## Table of calculated electron affinity, mean nearest-neighbour distance, ionisation energy and band gap for films with (110) faces

The electron affinity, mean nearest-neighbour distance, ionisation energy and band gap reported here for 10 films with (110) faces are calculated values. They were obtained with the unnamed plane-wave code, using PBEsol.

| crystal | crystal structure | film | electron affinity (eV) | mean nearest-neighbour distance (Å) | ionisation energy (eV) | band gap (eV) |
|---|---|---|---|---|---|---|
| AlGa2N3(110) | – | 10 Å, Al at the surface | 3.82 | 1.88 | 5.589 | 1.77 |
| Cs2SiF6(110) | Fm-3m | 6.3 Å | 1.22 | 1.99 | 7.733 | 6.52 |
| Hf2SO3(110) | – | 11 Å, S at the surface | 3.90 | 2.12 | 4.146 | 0.25 |
| Na2PS3(110) | C2/m | 11.1 Å | 2.18 | 2.28 | 4.976 | 2.80 |
| AlGaInP3(110) | C222_1 | 10.6 Å | 4.37 | 2.37 | 5.082 | 0.72 |
| BeTe(110) | zinc blende | 13.9 Å | 3.82 | 2.40 | 5.233 | 1.41 |
| GaInP2(110) | Pmn2_1 | 7.1 Å | 3.47 | 2.41 | 4.447 | 0.98 |
| NaLiAl2Se4(110) | C222_1 | 13.2 Å | 3.11 | 2.42 | 5.499 | 2.39 |
| ZnBeTe2(110) | I-42d | 6.2 Å | 4.04 | 2.43 | 5.363 | 1.33 |
| Cs2PtBr6(110) | – | 8 Å, Br at the surface | 4.73 | 2.72 | 6.377 | 1.64 |

The highest ionisation energy in the table is found for Cs2SiF6(110), at 7.733 eV, and the lowest for Hf2SO3(110), at 4.146 eV. Where the ionisation energy is higher, the band gap is mostly larger too. This trend is not followed by ZnBeTe2(110) and Na2PS3(110). For ZnBeTe2(110), the ionisation energy is 5.363 eV and the band gap is 1.33 eV, while for Na2PS3(110) they are 4.976 eV and 2.80 eV. Thus the ionisation energy of ZnBeTe2(110) is higher, but its band gap is smaller. Among the crystals in the table, 3 contain phosphorus. Their mean ionisation energy is 4.835 eV, while that of the others is 5.706 eV.